### Table of ionisation energy, minimum direct gap, mean nearest-neighbour distance and surface energy for films with (11-20) faces

All values in the table come from vdW-DF-cx calculations in SIESTA, and they cover the ionisation energy, minimum direct gap, mean nearest-neighbour distance and surface energy of 8 films with (11-20) faces.

| crystal | crystal structure | film | ionisation energy (eV) | minimum direct gap (eV) | mean nearest-neighbour distance (Å) | surface energy (J/m²) |
|---|---|---|---|---|---|---|
| LiAgCl2(11-20) | R3m | 8.0 Å | 6.77 | 3.0 | 2.41 | 0.269 |
| GaInTe2(11-20) | R-3m | 4.3 Å | 5.34 | 0.7 | 2.90 | 0.332 |
| LiCl(11-20) | wurtzite | 9.8 Å | 7.43 | 5.9 | 2.37 | 0.356 |
| KCaCO3F(11-20) | P-6m2 | 12.9 Å | 5.69 | 4.4 | 1.78 | 0.636 |
| SrCd2SbP(11-20) | P3m1 | 6.8 Å | 3.95 | 0.5 | 2.77 | 0.750 |
| InCuO2(11-20) | R3m | 3.5 Å | 5.13 | 0.9 | 1.96 | 0.912 |
| InGaZnO4(11-20) | R3m | 8.2 Å | 6.11 | 1.5 | 1.97 | 1.349 |
| Al2CuAgO4(11-20) | P-6m2 | 5.8 Å | 4.97 | 1.2 | 1.86 | 1.703 |

LiCl(11-20) has the highest ionisation energy in the table, at 7.43 eV, and SrCd2SbP(11-20) the lowest, at 3.95 eV. There is a tendency for a larger minimum direct gap to come with a higher ionisation energy. Compare Al2CuAgO4(11-20) with GaInTe2(11-20). The minimum direct gap of Al2CuAgO4(11-20) is larger (1.2 eV against 0.7 eV), and still its ionisation energy of 4.97 eV is lower than that of GaInTe2(11-20), which is 5.34 eV.